## Band gap and effective electron mass of crystals that contain oxygen: Calculated Values

The table lists the band gap and effective electron mass of 8 crystals that contain oxygen, calculated with r2SCAN+rVV10 in VASP. The crystal structures were relaxed beforehand with r2SCAN.

| crystal | band gap (eV) | electron mass (mₑ) |
|---|---|---|
| Si3GeO8 (Pmmm) | 4.857 | 0.45 |
| LaScAl2O6 (P-3m1) | 3.974 | 2.27 |
| Ta2O5 (C2/c) | 3.599 | 1.97 |
| ZrHfSiO6 (P3m1) | 2.857 | 1.53 |
| Ta2O5 (Pmm2) | 2.459 | 0.59 |
| BaSr2Sn3O9 (P4/mmm) | 1.903 | 0.22 |
| ScTaN2O (Cmmm) | 1.843 | 0.43 |
| In2O3 (P3_121) | 0.786 | 0.14 |

The band gap and the effective electron mass mostly rise together across the table. The tendency fails for Si3GeO8 and Ta2O5 (C2/c). Although Si3GeO8 has the larger band gap, 4.857 eV against 3.599 eV, its effective electron mass of 0.45 mₑ is smaller than the 1.97 mₑ of Ta2O5 (C2/c). Of all entries, Si3GeO8 reaches the largest band gap (4.857 eV) and In2O3 the smallest (0.786 eV).